### Elastic constant C44, shear modulus, density and transverse speed of sound for crystals that contain titanium

The table below lists the elastic constant C44, shear modulus, density and transverse speed of sound of 11 crystals that contain titanium. All values were calculated with MACE-MPA-0 in MACE 0.3.16.

```
crystal,structure,C44 (GPa),shear modulus (GPa),density (g/cm³),transverse speed of sound (km/s)
TiPdPt2,P4mm,77,59.39,14.6,2.02
TiOsTe,half-Heusler,56,51.85,10.5,2.23
HfTiN2,P3m1,158,144.11,9.9,3.82
TiTaNbC3,P3m1,231,203.82,9.1,4.74
TiNbN2,P-3m1,126,158.74,6.7,4.85
ZrTiVN3,P3m1,136,116.89,6.3,4.29
Ti4Co7Si6,Im-3m,127,115.03,6.2,4.31
TiNbAl3Co3,R-3m,51,62.79,6.1,3.21
TiCrN2,P6_3/mmc,83,102.24,5.8,4.18
Ca2TiPbO6,P4/mmm,48,66.89,5.3,3.55
Sr3TiO5,I4/mcm,36,36.84,4.6,2.84
```

As a general tendency, the elastic constant C44 is higher where the shear modulus is higher. Here is one case that does not fit: the shear modulus is 158.74 GPa for TiNbN2 and 116.89 GPa for ZrTiVN3, while the elastic constant C44 is 126 GPa for TiNbN2 and 136 GPa for ZrTiVN3, so TiNbN2 has the lower elastic constant C44 of the two. A further exception shows up when we compare Ca2TiPbO6 with TiPdPt2. Even though Ca2TiPbO6 has the higher shear modulus of the two (66.89 GPa versus 59.39 GPa), the elastic constant C44 of Ca2TiPbO6 is lower, with 48 GPa while TiPdPt2 reaches 77 GPa. The elastic constant C44 runs from 36 GPa for Sr3TiO5 up to 231 GPa for TiTaNbC3.